### Computed minimum optical phonon frequency and elastic constant C12 of selected crystals of two elements

The table lists the minimum optical phonon frequency and elastic constant C12 of 10 crystals of two elements, as calculated at the PBEsol level with the unnamed code.

| crystal | structure | min. optical phonon at Γ (cm⁻¹) | C12 (GPa) |
|---|---|---|---|
| Co2W | cubic Laves | -78.5 | 226.2 |
| Ag2O | Pn-3m | 42.7 | 87.0 |
| Ge3C | P-3m1 | 51.1 | 49.8 |
| Th3Na | Cu3Au type | 65.1 | 41.3 |
| Hf2Co | I4/mcm | 72.1 | 174.4 |
| LaIn3 | Cu3Au type | 74.3 | 39.1 |
| Ta3Al5 | P4/mmm | 89.3 | 163.3 |
| Ta8Pd | I4/mmm | 90.8 | 173.8 |
| Ni2Cu7 | P-31m | 108.7 | 137.2 |
| HfO2 | I4_1/amd | 112.8 | 105.4 |

The minimum optical phonon frequency and the elastic constant C12 appear to be unrelated within this set. The highest minimum optical phonon frequency in the table is found for HfO2 (112.8 cm⁻¹), and the lowest for Co2W (-78.5 cm⁻¹).

Any negative frequency in the table is to be read as an imaginary frequency. It is taken to show that the structure, in this form, is not stable.